# Table of effective electron mass and minimum direct gap for crystals that contain indium

The following table covers 11 crystals that contain indium. The effective electron mass and minimum direct gap given there were calculated in VASP 6.6.1 with TPSS. All structures had first been relaxed with r2SCAN, and the calculations were made on those. The mean atomic mass is simply derived from the formula and is not a calculated result.

```
crystal,structure,electron mass (mₑ),minimum direct gap (eV),mean atomic mass (u)
Al2In3Sb5,C2,0.035,0.519,100.7
Al5InSb5As,Cm,0.104,0.744,77.8
In2O3,Pbcn,0.142,1.036,55.5
Sr2In2O5,Ima2,0.298,1.131,53.9
YScIn2N4,I-4m2,0.177,1.323,52.4
LaMgInO4,I4mm,0.279,1.793,48.9
ScAlIn2N4,I-4m2,0.149,1.210,44.7
YSc2InN4,Cmmm,0.300,0.810,43.7
InBO3,R-3c,0.425,3.469,34.7
Sc2Al3InN6,Cm,0.579,2.075,30.8
Al3InO6,Cm,0.337,3.635,29.2
```

The effective electron mass is largest for Sc2Al3InN6 and smallest for Al2In3Sb5, at 0.579 mₑ and 0.035 mₑ. Crystals with a larger effective electron mass tend, on the whole, to have a lower mean atomic mass. An exception can be seen in Sr2In2O5, whose effective electron mass (0.298 mₑ) is larger than that of ScAlIn2N4 (0.149 mₑ), while its mean atomic mass (53.9 u) is higher than that of ScAlIn2N4 (44.7 u).